## Lattice parameter b and lattice parameter c across crystals of space group C222 that contain oxygen

Logged here are 6 crystals of space group C222 that contain oxygen with their lattice parameter b and lattice parameter c, computed at the rSCAN level using VASP 6.6.1.

```
crystal	b (Å)	c (Å)
Si2CO6	8.0896	5.24
TiSi2O6	9.4092	5.80
HfTiV2O8	9.7313	5.36
Si2GeO6	9.0439	5.66
HfSi2O6	9.8081	5.96
Si2SnO6	9.5391	5.85
```

Of the crystals listed, HfSi2O6 has the largest lattice parameter c, at 5.96 Å, whilst Si2CO6 has the smallest, at 5.24 Å. On the whole, crystals with a larger lattice parameter b also have a larger lattice parameter c. The tendency is not without exceptions. HfTiV2O8 goes against this: its lattice parameter b is larger than that of TiSi2O6 (9.7313 Å against 9.4092 Å), yet its lattice parameter c is smaller (5.36 Å against 5.80 Å).